Crystals of space group P-42m that contain phosphorus: estimated Vickers hardness and lattice parameter c

Using UPET with PET-MAD-S 1.6, we computed the estimated Vickers hardness and lattice parameter c of 7 crystals of space group P-42m that contain phosphorus. The table summarizes the results.

```
crystal,estimated Vickers hardness (GPa),c (Å)
B4Sb2AsP,15.9,4.9899
In4AsPN2,5.2,5.5374
In4AsP2N,4.4,5.6967
Ga4Sb2AsP,5.5,5.8863
Al4Sb2AsP,5.2,5.9245
In4SbAsP2,3.8,6.1282
In4SbAs2P,3.6,6.1431
```

On the whole, entries whose estimated Vickers hardness is higher show a smaller lattice parameter c. Ga4Sb2AsP runs against this trend: its estimated Vickers hardness is higher than that of In4AsPN2 (5.5 GPa against 5.2 GPa), yet its lattice parameter c, at 5.8863 Å, is larger than the 5.5374 Å of In4AsPN2. The series B4Sb2AsP 15.9 GPa, Al4Sb2AsP 5.2 GPa, Ga4Sb2AsP 5.5 GPa shows no steady trend in estimated Vickers hardness down the group.